Results for crystals that contain mercury: formation energies

The table lists the formation energies of 10 crystals that contain mercury, calculated with PBEsol in VASP 6.6.1. Mean atomic mass is derived from the formula, not from the calculations.

| crystal | mean atomic mass (u) | formation energy (eV/atom) |
|---|---|---|
| Hg2PbS3 (P-3m1) | 117.4 | −0.2217 |
| MgHg3S2O2 (P3m1) | 90.3 | −0.5775 |
| LiHg5O3F5 (R3m) | 82.3 | −1.0756 |
| MgHgSe10 (C2/m) | 84.6 | −0.0803 |
| Sr5AlHg4 (P4/mmm) | 126.7 | −0.4892 |
| Mn3Hg2O5 (I4/mmm) | 64.6 | −1.0010 |
| ZnCdHgSe3 (C222) | 102.5 | −0.4592 |
| KHgO (C2/m) | 85.2 | −0.7734 |
| Mg2Hg3O5 (Imm2) | 73.0 | −1.2061 |
| ZnCdHgO3 (C2/m) | 71.1 | −0.9018 |

Most crystals with a higher mean atomic mass also show a higher formation energy. Sr5AlHg4 departs from the tendency relative to MgHgSe10: a higher mean atomic mass (126.7 u against 84.6 u) with a lower formation energy (−0.4892 eV/atom against −0.0803 eV/atom). Another deviation occurs between LiHg5O3F5 and ZnCdHgO3. The mean atomic mass is higher for LiHg5O3F5 (82.3 u) than for ZnCdHgO3 (71.1 u), whereas the formation energy is lower for LiHg5O3F5 (−1.0756 eV/atom) than for ZnCdHgO3 (−0.9018 eV/atom). Of all entries, MgHgSe10 has the highest formation energy (−0.0803 eV/atom). The lowest belongs to Mg2Hg3O5 (−1.2061 eV/atom). Mean formation energy: −0.9226 eV/atom for the 6 crystals that contain oxygen, −0.3126 eV/atom for the rest.